### Crystals that contain copper and their calculated volume per atom, bulk modulus and density

Calculations with LDA in CP2K 2026.2 supply the volume per atom, bulk modulus and density of 15 crystals that contain copper, and these values make up the table below.

```json
[
  {"crystal": "CuPbO2 (P4mm)", "volume per atom (Å³)": 14.3, "bulk modulus (GPa)": 62.4, "density (g/cm³)": 8.80},
  {"crystal": "AlCuAg (P3m1)", "volume per atom (Å³)": 14.2, "bulk modulus (GPa)": 130.4, "density (g/cm³)": 7.75},
  {"crystal": "Tl5CuSe8 (P-42m)", "volume per atom (Å³)": 27.6, "bulk modulus (GPa)": 31.7, "density (g/cm³)": 7.38},
  {"crystal": "Cu2HgSiTe4 (Aem2)", "volume per atom (Å³)": 27.1, "bulk modulus (GPa)": 59.4, "density (g/cm³)": 6.64},
  {"crystal": "CuO (wurtzite)", "volume per atom (Å³)": 10.8, "bulk modulus (GPa)": 163.3, "density (g/cm³)": 6.13},
  {"crystal": "CuSe (zinc blende)", "volume per atom (Å³)": 19.5, "bulk modulus (GPa)": 86.9, "density (g/cm³)": 6.08},
  {"crystal": "InCuSe2 (P-4m2)", "volume per atom (Å³)": 23.6, "bulk modulus (GPa)": 68.7, "density (g/cm³)": 5.90},
  {"crystal": "ZnInCuSe3 (Cm)", "volume per atom (Å³)": 23.0, "bulk modulus (GPa)": 68.7, "density (g/cm³)": 5.78},
  {"crystal": "GaCuSe2 (P-4m2)", "volume per atom (Å³)": 21.1, "bulk modulus (GPa)": 76.5, "density (g/cm³)": 5.73},
  {"crystal": "InCuBr4 (P2/m)", "volume per atom (Å³)": 25.1, "bulk modulus (GPa)": 25.2, "density (g/cm³)": 5.48},
  {"crystal": "YCuO2 (P6_3/mmc)", "volume per atom (Å³)": 14.7, "bulk modulus (GPa)": 139.1, "density (g/cm³)": 5.22},
  {"crystal": "Al3CoCu (P3m1)", "volume per atom (Å³)": 13.4, "bulk modulus (GPa)": 140.1, "density (g/cm³)": 5.05},
  {"crystal": "CuAsPCl (P3m1)", "volume per atom (Å³)": 17.7, "bulk modulus (GPa)": 52.4, "density (g/cm³)": 4.81},
  {"crystal": "Ga2CuPS2 (I-4m2)", "volume per atom (Å³)": 18.5, "bulk modulus (GPa)": 92.5, "density (g/cm³)": 4.46},
  {"crystal": "GaCuS2 (P6_3/mmc)", "volume per atom (Å³)": 18.6, "bulk modulus (GPa)": 82.5, "density (g/cm³)": 4.41}
]
```

The bulk modulus and the volume per atom tend to move in opposite directions: where the bulk modulus is higher, the volume per atom is mostly smaller. One exception is CuSe. Its bulk modulus of 86.9 GPa exceeds the 62.4 GPa of CuPbO2, while its volume per atom, at 19.5 Å³, is larger than that of CuPbO2, at 14.3 Å³.